Densities of states near the Fermi level of crystals that contain titanium from calculation

The table below collects the calculated densities of states near the Fermi level of 12 crystals that contain titanium, obtained with r2SCAN in VASP. All structures had first been relaxed with LDA. The mean atomic mass is given by the chemical formula alone and was not calculated.

```
crystal    structure  DOS within 0.2 eV of the Fermi level (states/eV per atom)  mean atomic mass (u)
TiTaW2          Cmm2                                                      1.034                   149
TiTaCrC        P-3m1                                                      0.823                    73
TiTaCo6       P4/mmm                                                      0.759                    73
TiCrPb2O6     P4/mmm                                                      0.287                    61
Ba2TiRuO6     P4/mmm                                                      0.395                    52
HfTiFe2O6         R3                                                      0.603                    43
Sr2TiRuO6     P4/mmm                                                      0.340                    42
ZrTi4N5       I4/mmm                                                      0.390                    35
TiVSi4          Amm2                                                      0.423                    35
TiVSi4          F222                                                      0.303                    35
Ca2TiRuO6     P4/mmm                                                      0.311                    33
TiO        NiAs type                                                      0.123                    32
```

In general, a higher mean atomic mass goes together with a higher density of states near the Fermi level, though not in every case. An exception appears with TiCrPb2O6 and TiVSi4 (Amm2). Although TiCrPb2O6 has the higher mean atomic mass (61 u against 35 u), its density of states near the Fermi level of 0.287 states/eV per atom is lower than the 0.423 states/eV per atom of TiVSi4 (Amm2). In the series Ca2TiRuO6 0.311 states/eV per atom, Sr2TiRuO6 0.340 states/eV per atom, Ba2TiRuO6 0.395 states/eV per atom, the density of states near the Fermi level increases steadily from one member to the next.